**Results for crystals that contain oxygen: band gap and net spin moment per atom**

Here we turn to 6 crystals that contain oxygen. Their band gap and net spin moment per atom, as listed in the table, come from calculations with HSE06 performed in the unnamed plane-wave code.

```
crystal,structure,band gap (eV),net moment per atom (μB)
Ba2TiRuO6,P4/mmm,0.00,0.200
SrRuO3,I4/mcm,0.00,0.400
Ba2CeRuO6,Fm-3m,0.00,0.200
Ba2LaRuO6,R-3,2.23,0.300
GdBi2ClO4,P4/mmm,2.36,0.875
ScVB2O6,R-3,3.43,0.200
```

Splitting the table, one finds a mean net spin moment per atom of 0.233 μB among the 3 crystals that contain barium and of 0.492 μB among the others. The net spin moment per atom gives little indication of the band gap here.